### Mean nearest-neighbour distance and formation energy of crystals that contain scandium: calculated values

The following table presents the mean nearest-neighbour distance and formation energy of 12 crystals that contain scandium, as calculated with PBEsol using Quantum ESPRESSO.

```
crystal              mean nearest-neighbour distance (Å)  formation energy (eV/atom)
YSc4AlN6 (Pm)                                       2.18                      −1.832
ScAlN2 (Pmc2_1)                                     1.94                      −1.602
Sc3AlO6 (Cm)                                        1.91                      −3.397
YSc3S4 (Pm-3m)                                      2.62                      −2.023
LiSc (C2/m)                                         2.86                       0.217
Sc2InN3 (C2/m)                                      2.23                      −1.317
Sc3InO6 (Cm)                                        2.04                      −3.080
Y3ScGaInN6 (Cm)                                     2.27                      −1.238
YScIn2N4 (Cm)                                       2.28                      −0.895
YSc4Al2N7 (Cm)                                      2.12                      −1.738
Sc4AlGa3O12 (R3)                                    1.97                      −2.878
Sc4Ni3PdSb4 (P-43m)                                 2.63                      −0.966
```

The highest formation energy in the table belongs to LiSc, with 0.217 eV/atom. The lowest formation energy is that of Sc3AlO6, with −3.397 eV/atom. As a rule, though with some deviations, the crystals whose mean nearest-neighbour distance is larger are also those whose formation energy is higher. One deviation concerns YSc3S4 and ScAlN2. The mean nearest-neighbour distance is larger for YSc3S4, at 2.62 Å against 1.94 Å, but the formation energy of YSc3S4, −2.023 eV/atom, is lower than that of ScAlN2, −1.602 eV/atom. Although the mean nearest-neighbour distance of ScAlN2 (1.94 Å) is close to that of Sc3AlO6 (1.91 Å), the two crystals differ markedly in formation energy: −1.602 eV/atom against −3.397 eV/atom. On average, the formation energy is −3.118 eV/atom for the 3 crystals that contain oxygen and −1.266 eV/atom for the others.

Whether each of these crystals can be made is not settled by calculations of this type, and some have so far been described only on paper.